The table below lists the band gap and ionisation energy of 6 sheets that contain tellurium, all calculated with optB86b-vdW in VASP 6.6.1. The geometries come from an earlier relaxation with r2SCAN+D3(BJ).

| crystal | form | band gap (eV) | ionisation energy (eV) |
|---|---|---|---|
| Sn4TeSe4S3 | 2 layers | 0.587 | 6.027 |
| GaTe | single layer | 1.518 | 5.439 |
| BiSbTe3 | single layer | 0.765 | 5.283 |
| TiGeTe6 | 2 layers | 0.328 | 4.899 |
| As2Te3 | 2 layers | 0.511 | 4.865 |
| AsPTe3 | 2 layers | 0.348 | 4.622 |

In most cases, the crystals with a higher ionisation energy also show a larger band gap. Exceptions exist. For Sn4TeSe4S3, the ionisation energy is 6.027 eV and the band gap 0.587 eV, for GaTe they are 5.439 eV and 1.518 eV, so the ionisation energy of Sn4TeSe4S3 is higher while its band gap is smaller. The table spans band gap values from 0.328 eV for TiGeTe6 up to 1.518 eV for GaTe.